Here are 9 arsenic-doped crystals that contain silicon. The change in volume per atom, distance to the site's neighbours and density of states near the Fermi level in each row come from PBEsol calculations run in GPAW.

| crystal | crystal structure | defect | change in volume (%) | mean distance to neighbours (Å) | DOS within 0.4 eV of the Fermi level (states/eV per atom) |
|---|---|---|---|---|---|
| BaSi2 | P6/mmm | As-doped, cell of 36 atoms | 1.80 | 2.538 | 0.527 |
| Mo3Si | Pm-3n | As-doped, cell of 32 atoms | 0.33 | 2.738 | 0.493 |
| CoRuSi2 | P4/mmm | As-doped, cell of 32 atoms | 1.09 | 2.700 | 0.472 |
| CoSi2 | fluorite | As-doped, cell of 24 atoms | 0.89 | 2.318 | 0.321 |
| TaSi2 | P6_222 | As-doped, cell of 27 atoms | 0.57 | 2.869 | 0.311 |
| Si3GeC2 | P3m1 | As-doped, cell of 24 atoms | 0.73 | 2.070 | 0.244 |
| Si3Ge2SnC2 | Pmm2 | As-doped, +3% biaxial strain in the (001) plane, cell of 32 atoms | 0.23 | 2.462 | 0.234 |
| Si7C | R3 | As-doped, cell of 32 atoms | 0.77 | 2.140 | 0.211 |
| Si2Ge3C | Cm | As-doped, cell of 36 atoms | 0.24 | 2.013 | 0.127 |

The density of states near the Fermi level ranges from 0.127 states/eV per atom for As-doped Si2Ge3C up to 0.527 states/eV per atom for As-doped BaSi2. Crystals with a higher density of states near the Fermi level mostly have a larger distance to the site's neighbours too. Compare As-doped BaSi2 and As-doped TaSi2. The density of states near the Fermi level of As-doped BaSi2 is higher, 0.527 states/eV per atom against 0.311 states/eV per atom, but its distance to the site's neighbours is smaller: 2.538 Å against 2.869 Å. The 4 crystals that contain carbon have a mean density of states near the Fermi level of 0.204 states/eV per atom. The others average 0.425 states/eV per atom.